# Calculated volume per atom, formation energy, density and minimum direct gap for crystals of three elements

Using VASP 6.6.1 and PBE, we determined the volume per atom, formation energy, density and minimum direct gap of 7 crystals of three elements. The table summarizes these results.

```
crystal             volume per atom (Å³)  formation energy (eV/atom)  density (g/cm³)  minimum direct gap (eV)
HfGe3O8 (Immm)                    10.566                       -2.03            6.867                    1.357
Li3AuO3 (P4_2/mnm)                10.934                       -1.42            5.766                    2.081
Al2GaN3 (P-3m1)                    8.864                       -0.80            5.174                    2.661
VGaO4 (I-4m2)                     11.319                       -2.00            4.515                    0.839
Al3InN4 (P3m1)                    11.902                       -0.94            4.391                    1.325
Si5Ge6Sn (C2)                     23.260                        0.05            4.134                    0.619
AlGaS3 (R32)                      18.126                       -0.75            3.534                    1.521
```

Across the table, the volume per atom mostly decreased where the minimum direct gap increased. One deviation concerned AlGaS3 and VGaO4. Although AlGaS3 had the larger minimum direct gap, with 1.521 eV against 0.839 eV, its volume per atom (18.126 Å³) was larger than that of VGaO4 (11.319 Å³). A mean minimum direct gap of 1.836 eV was found for the 3 crystals that contain aluminium, and one of 1.224 eV for the rest.